**Crystals that contain tin: volume per atom and effective hole mass**

Below are the volume per atom and effective hole mass of 18 crystals that contain tin. The calculations used r2SCAN as implemented in VASP.

| crystal | volume per atom (Å³) | hole mass (mₑ) |
|---|---|---|
| GeSnO4 (P312) | 20.6 | 3.245 |
| SrSnO3 (P6_3mc) | 16.5 | 2.012 |
| SrMgZrSnO6 (I-4) | 12.7 | 1.410 |
| HfSnS4 (I2_12_12_1) | 24.5 | 1.127 |
| Cs2SnAs2 (Ibam) | 40.6 | 0.994 |
| HfSnO4 (P4/mmm) | 10.8 | 0.898 |
| ZrPt2SnS8 (C2/m) | 21.9 | 0.851 |
| Ag2SnPbO4 (P-6m2) | 16.7 | 0.731 |
| GeSnS4 (I-4) | 26.5 | 0.672 |
| In2Sn3O6 (I4/mmm) | 15.6 | 0.661 |
| TiSnF6 (Fm-3m) | 19.4 | 0.661 |
| Zr3TiPd4Sn4 (P-43m) | 21.0 | 0.616 |
| Si4GeSnC6 (Cm) | 11.5 | 0.480 |
| Si6SnC5 (P31m) | 12.7 | 0.474 |
| Si3SnC2 (P321) | 14.7 | 0.316 |
| Zn2SiSnP4 (I-4) | 20.7 | 0.258 |
| Si13Sn (R3) | 21.0 | 0.217 |
| Si4Ge5Sn (Imm2) | 22.6 | 0.147 |

The volume per atom does not follow the effective hole mass in any clear way here. The volume per atom ranges from 10.8 Å³ for HfSnO4 to 40.6 Å³ for Cs2SnAs2. Averaged over the 3 crystals that contain carbon, the volume per atom is 13.0 Å³. For the rest it is 20.7 Å³.